# Worked example: band gaps for crystals that contain oxygen

Below are 12 crystals that contain oxygen. Their band gaps were computed at the WC level with Quantum ESPRESSO. The geometries used here come from an earlier relaxation with PBEsol. The calculations do not produce the mean atomic mass. That value is fixed by the composition of each crystal. Measured band gaps are usually larger than those calculated with WC.

```json
[
  {"crystal": "ZrTi2Si3O12", "structure": "P1", "mean atomic mass (u)": 26, "band gap (eV)": 4.2},
  {"crystal": "KLaHf2O6", "structure": "Amm2", "mean atomic mass (u)": 63, "band gap (eV)": 3.5},
  {"crystal": "YNbO4", "structure": "P2/c", "mean atomic mass (u)": 41, "band gap (eV)": 3.4},
  {"crystal": "Ba2HfTiO6", "structure": "Amm2", "mean atomic mass (u)": 60, "band gap (eV)": 2.8},
  {"crystal": "Mg2CrWO8", "structure": "Amm2", "mean atomic mass (u)": 34, "band gap (eV)": 2.6},
  {"crystal": "LiNbO3", "structure": "R-3c", "mean atomic mass (u)": 30, "band gap (eV)": 2.5},
  {"crystal": "Zr2HfTiO8", "structure": "P-4m2", "mean atomic mass (u)": 45, "band gap (eV)": 2.3},
  {"crystal": "KTaO3", "structure": "Cmmm", "mean atomic mass (u)": 54, "band gap (eV)": 2.2},
  {"crystal": "ZrTi2Pb3O9", "structure": "P4/mmm", "mean atomic mass (u)": 64, "band gap (eV)": 1.6},
  {"crystal": "Sr2Cu3O5", "structure": "Immm", "mean atomic mass (u)": 45, "band gap (eV)": 0.0},
  {"crystal": "ZrNbO4", "structure": "P-4m2", "mean atomic mass (u)": 41, "band gap (eV)": 0.0},
  {"crystal": "Ti3NbO8", "structure": "P-4m2", "mean atomic mass (u)": 30, "band gap (eV)": 0.0}
]
```

Sorting by the mean atomic mass does not put the band gap in any clear order. The two quantities appear unrelated here. The mean atomic mass hardly separates KLaHf2O6 from ZrTi2Pb3O9: 63 u against 64 u. The band gap separates them clearly: 3.5 eV against 1.6 eV.